In VASP, with PBEsol, the bulk modulus and mean nearest-neighbour distance were calculated for 17 crystals of space group Pm-3m, and the table reports the results. Mean atomic masses in the table follow directly from the formulas and are not results of the calculations.

```
crystal    bulk modulus (GPa)  mean atomic mass (u)  mean nearest-neighbour distance (Å)
Cs3KI4                   10.4                 118.2                                 3.77
KNa3I4                   15.7                  77.0                                 3.29
K4Br3F                   16.9                  51.9                                 3.19
HgPb3Te4                 45.8                 166.6                                 3.17
K4BrCl3                  17.6                  42.8                                 3.17
La4As3P                  73.1                 101.4                                 3.04
Li12BiSb3                32.7                  41.1                                 2.81
GaIn3As4                 74.2                  89.2                                 2.79
Hg3PbS4                  73.7                 117.2                                 2.79
BaPb3F8                  73.4                  75.9                                 2.57
YAg3B                   113.8                  84.7                                 2.39
BaMg3O4                 110.9                  34.3                                 2.38
Na3LiH4                  26.7                  10.0                                 2.32
Hf3InN4                 241.8                  88.3                                 2.28
Ta4CN3                  356.1                  97.2                                 2.20
Ti3GaN4                 267.4                  33.7                                 2.11
Ti3AlN4                 286.3                  28.3                                 2.09
```

Among these crystals, Cs3KI4 has the largest mean nearest-neighbour distance, at 3.77 Å, while Ti3AlN4 has the smallest, at 2.09 Å. In general, a higher bulk modulus goes with a smaller mean nearest-neighbour distance in this table. With a bulk modulus of 74.2 GPa, GaIn3As4 exceeds Na3LiH4 (26.7 GPa) in this respect, yet the mean nearest-neighbour distance of GaIn3As4, 2.79 Å, is larger than that of Na3LiH4, 2.32 Å.